Crystals that contain arsenic: shear modulus and longitudinal speed of sound

Using CP2K 2026.2 and the PBE+D3 method, we computed the shear modulus and longitudinal speed of sound for 19 crystals that contain arsenic, and the table gathers them in one place.

```
crystal             shear modulus (GPa)  longitudinal speed of sound (km/s)
Ag2PbAsI (P3m1)                       7                                2.41
AlInBiAs (Pmm2)                      23                                3.67
Ca4BiAs (I4mm)                       28                                4.19
AlTlAsP (P3m1)                       29                                4.19
Ca4SbAs (I4mm)                       29                                4.75
Al3InSb2As2 (Pmm2)                   31                                4.71
AlInAsP (P3m1)                       34                                5.12
Ga3In2As4P (R3m)                     34                                4.55
Al3GaSb2As2 (Pm)                     35                                4.96
Al4SbAs3 (P-43m)                     38                                5.50
Al3SbAsP (P3m1)                      38                                5.75
GaAs (zinc blende)                   41                                4.80
Lu2BiAs (R-3m)                       43                                3.52
Al2AsP (R3m)                         45                                6.70
AlBSbAs (R3m)                        55                                5.70
AlBAs2 (P-4m2)                       63                                6.38
Al5GaAsPN4 (P3)                      75                                7.88
B4SbAs3 (P-43m)                     112                                7.03
BAs (zinc blende)                   127                                7.63
```

The shear modulus ranges from 7 GPa for Ag2PbAsI up to 127 GPa for BAs. Crystals with a higher longitudinal speed of sound tend to have a higher shear modulus as well. Compare Ca4SbAs and Lu2BiAs: the longitudinal speed of sound is higher for Ca4SbAs (4.75 km/s, against 3.52 km/s), while the shear modulus is lower (29 GPa, against 43 GPa). One limitation applies throughout: calculations like these do not establish that each crystal can be made, and some are purely hypothetical.